Crystals of space group Imm2 that contain antimony: density and band gap

For 12 crystals of space group Imm2 that contain antimony, density and band gap were calculated with VASP 6.6.1 at the r2SCAN level, and the results are collected below. As for the mean atomic mass, it is given by the formula rather than computed.

```
crystal      density (g/cm³)  mean atomic mass (u)  band gap (eV)
B3SbAsP                  5.0                    43           0.67
Al3SbAsP                 3.5                    51           1.40
Ga2Sb3AsN4               6.0                    64           0.00
Al3Sb2As4P               4.1                    66           0.00
Ga3SbAsP                 5.1                    73           0.66
Ga2BSb2As                5.6                    78           0.00
Al2InSb2As               4.7                    81           1.18
Ga2InSb2As               5.5                    95           0.28
Al2In3Sb4As              5.1                    96           0.57
ScSbTe2Se                5.7                   100           0.00
Al2In3Sb5                5.1                   101           0.69
TaNbSb2                 10.1                   129           0.00
```

Going down the group in B3SbAsP 0.67 eV, Al3SbAsP 1.40 eV, Ga3SbAsP 0.66 eV, the band gap does not change in one direction only. Where the density is higher, the band gap is usually smaller.

For Ga3SbAsP and Al3Sb2As4P, things go the other way: Ga3SbAsP leads in density with 5.1 g/cm³ against 4.1 g/cm³, but its band gap is larger, at 0.66 eV compared with 0.00 eV. Taking the 5 crystals that contain aluminium separately, their mean band gap is 0.77 eV, and that of the others 0.23 eV.